Crystals that contain silicon and their density of states near the Fermi level and volume per atom

This table collects density of states near the Fermi level and volume per atom for 10 crystals that contain silicon, each calculated with WC in SIESTA 5.4.2.

| crystal | DOS within 0.2 eV of the Fermi level (states/eV per atom) | volume per atom (Å³) |
|---|---|---|
| Ti2PdPtSi4 (Pm) | 0.31 | 15.3 |
| ZrCuSiP (P4/nmm) | 0.17 | 15.0 |
| Si3Sn (Pmma) | 0.15 | 23.3 |
| SiGeC (P3m1) | 0.17 | 14.0 |
| Pd2Si (P-62m) | 0.20 | 14.0 |
| WMoSi2C4 (P3m1) | 0.40 | 11.6 |
| RuSi (CsCl type) | 0.15 | 12.5 |
| Pt2Si (P-62m) | 0.20 | 14.5 |
| MoSi2 (fluorite) | 0.81 | 16.5 |
| ZrVPd2Si4 (Pmmm) | 0.53 | 14.4 |

Volume per atom does not follow density of states near the Fermi level in any clear way here.